I calculated the surface energy and mean nearest-neighbour distance of 6 films with (010) faces that contain gallium with MACE-MPA-0 in MACE 0.3.16. The results are in the table.

| crystal | crystal structure | film | surface energy (J/m²) | mean nearest-neighbour distance (Å) |
|---|---|---|---|---|
| Ga(010) | Cmce | 7.6 Å | 0.6 | 2.6467 |
| GaIn3P4(010) | Cm | 8.2 Å | 0.6 | 2.4566 |
| AlGa2InP4(010) | Cm | 7.9 Å | 0.7 | 2.3712 |
| Al2GaAsP2(010) | Imm2 | 5.9 Å | 0.7 | 2.3528 |
| ScGaN2(010) | Pmmn | 9.0 Å | 0.9 | 2.1322 |
| GaAlN2(010) | Pmc2_1 | 5.5 Å | 1.5 | 1.8444 |

The 3 crystals that contain phosphorus have a mean surface energy of 0.7 J/m². For the others the mean is 1.0 J/m². On the whole, the surface energy is lower where the mean nearest-neighbour distance is larger.